**Computed longitudinal speed of sound, transverse speed of sound, formation energy and mean nearest-neighbour distance for crystals that contain zirconium**

Calculations with MACE-MPA-0, carried out in MACE 0.3.16, provide the longitudinal speed of sound, transverse speed of sound, formation energy and mean nearest-neighbour distance of the 11 crystals that contain zirconium listed below.

| crystal | structure | longitudinal speed of sound (km/s) | transverse speed of sound (km/s) | formation energy (eV/atom) | mean nearest-neighbour distance (Å) |
|---|---|---|---|---|---|
| Ba2ZrTiSe6 | Fm-3m | 3.967 | 2.1 | -1.49 | 2.76 |
| Zr2V2SeS7 | Cm | 4.084 | 2.3 | -1.09 | 2.41 |
| Zr2V3W4Mo | Cmm2 | 5.395 | 2.5 | 0.06 | 2.65 |
| Zr6CO | P312 | 5.457 | 2.8 | -0.92 | 2.29 |
| Mg2ZrHf2TiO10 | Cm | 6.214 | 3.3 | -3.35 | 2.00 |
| Y2ZrO5 | Pnma | 6.192 | 3.3 | -3.60 | 2.15 |
| ZrTaAl12WMo | Pmm2 | 6.774 | 3.9 | -0.33 | 2.67 |
| ZrTi2NbSi4 | Pm | 7.338 | 4.2 | -0.75 | 2.51 |
| ZrTi2NbSi8 | Pmm2 | 7.825 | 4.6 | -0.55 | 2.53 |
| Zr2NbAl9 | C2/m | 7.674 | 4.8 | -0.46 | 2.72 |
| ZrTiV4Si12 | P2 | 8.625 | 5.2 | -0.47 | 2.50 |

The transverse speed of sound ranges from 2.1 km/s for Ba2ZrTiSe6 to 5.2 km/s for ZrTiV4Si12. A tendency is apparent: where the transverse speed of sound is higher, the longitudinal speed of sound is usually higher as well. One exception is Zr2NbAl9, compared with ZrTi2NbSi8. Although the transverse speed of sound of Zr2NbAl9 is higher (4.8 km/s against 4.6 km/s), its longitudinal speed of sound (7.674 km/s) is lower than that of ZrTi2NbSi8 (7.825 km/s).